Table of mean nearest-neighbour distance and surface energy: films that contain oxygen

Here are the mean nearest-neighbour distance and surface energy of 9 films that contain oxygen. None of these values is taken from experiment: each comes from my own MACE-MPA-0 calculation in MACE 0.3.16.

| crystal | crystal structure | film | mean nearest-neighbour distance (Å) | surface energy (J/m²) |
|---|---|---|---|---|
| Bi2SO2(100) | I4/mmm | 5.7 Å | 2.391 | 0.8 |
| LaCuSeO(100) | P4/nmm | 4.0 Å | 2.338 | 0.6 |
| LiInO(110) | P4/mmm | 6.4 Å | 2.107 | 0.6 |
| ZnSnO3(0001) | R-3 | 9.4 Å | 2.000 | 0.5 |
| TaNb3O8(100) | Cmmm | 6.9 Å | 1.960 | 0.9 |
| HfTiO4(100) | P2_1 | 9.7 Å | 1.944 | 1.1 |
| TiAlO3(11-20) | R3c | 9.9 Å | 1.873 | 1.2 |
| CaO2(010) | C2/c | 3.5 Å | 1.769 | 1.0 |
| AlPO4(001) | P2_1 | 13.4 Å | 1.576 | 1.0 |

The surface energy and the mean nearest-neighbour distance tend to move in opposite directions: where the surface energy is higher, the mean nearest-neighbour distance is mostly smaller. I note an exception in Bi2SO2(100) and ZnSnO3(0001): Bi2SO2(100) has the higher surface energy (0.8 J/m², against 0.5 J/m² for ZnSnO3(0001)), while its mean nearest-neighbour distance of 2.391 Å is larger than the 2.000 Å of ZnSnO3(0001).

The same happens for TiAlO3(11-20) and AlPO4(001). Of the two, TiAlO3(11-20) has the higher surface energy (1.2 J/m², compared with 1.0 J/m² for AlPO4(001)), and still its mean nearest-neighbour distance, 1.873 Å, is larger than the 1.576 Å I get for AlPO4(001). The surface energy is highest for TiAlO3(11-20), with 1.2 J/m², and lowest for ZnSnO3(0001), with 0.5 J/m².